The values in the table were not taken from experiment but calculated with r2SCAN in VASP: they gave the density of states near the Fermi level, distance to the site's neighbours and change in volume per atom of 17 point defects in crystals that contain bismuth.

| crystal | crystal structure | defect | DOS within 0.4 eV of the Fermi level (states/eV per atom) | mean distance to neighbours (Å) | change in volume (%) |
|---|---|---|---|---|---|
| La2BiO2 | I4/mmm | 25% C | 0.50 | 2.38 | 10.78 |
| CuBiTeO | P4/nmm | 25% N | 0.22 | 2.28 | 2.97 |
| In2Pd2Bi | P3m1 | 25% Pb | 0.42 | 2.88 | 2.70 |
| In3Bi3S8 | R-3m | Pb-doped, cell of 28 atoms | 0.19 | 2.96 | 1.37 |
| Nb6BiSb | Pm-3 | In-doped, cell of 32 atoms | 0.83 | 2.98 | 0.31 |
| Ba2Bi | I4/mmm | 10% Sn | 0.45 | 3.70 | 0.30 |
| AgBiTe2 | R-3m | Sb-doped, cell of 28 atoms | 0.28 | 3.03 | −0.62 |
| Ba2Pd4BiAs3 | I4mm | 12.5% Cu | 0.34 | 2.56 | −0.66 |
| GaIn2BiP2 | P3m1 | Sn-doped, cell of 24 atoms | 0.09 | 2.65 | −0.83 |
| AuSnBi | P3m1 | Al-doped, cell of 27 atoms | 0.48 | 2.55 | −0.90 |
| PtBiSb | R3 | 25% In | 0.42 | 2.82 | −0.93 |
| PtBiTe | P2_13 | Se-doped, cell of 24 atoms | 0.43 | 2.75 | −1.08 |
| LiBi | P4/mmm | Ag-doped, cell of 32 atoms | 0.32 | 3.16 | −1.37 |
| LuBi | rock salt | 6.25% Si | 0.13 | 2.90 | −1.45 |
| Ba10Al10InBi | Pmm2 | 10% Y | 0.47 | 3.94 | −1.83 |
| PdBi | NiAs type | 25% Sb | 0.45 | 2.80 | −2.22 |
| PtBi | NiAs type | 25% Sn | 0.42 | 2.83 | −2.81 |

Knowing the distance to the site's neighbours of a crystal in this set did not tell us much about its change in volume per atom. We split the table into the 3 crystals that contain barium and the others. The mean distance to the site's neighbours was 3.40 Å for the first group and 2.78 Å for the second.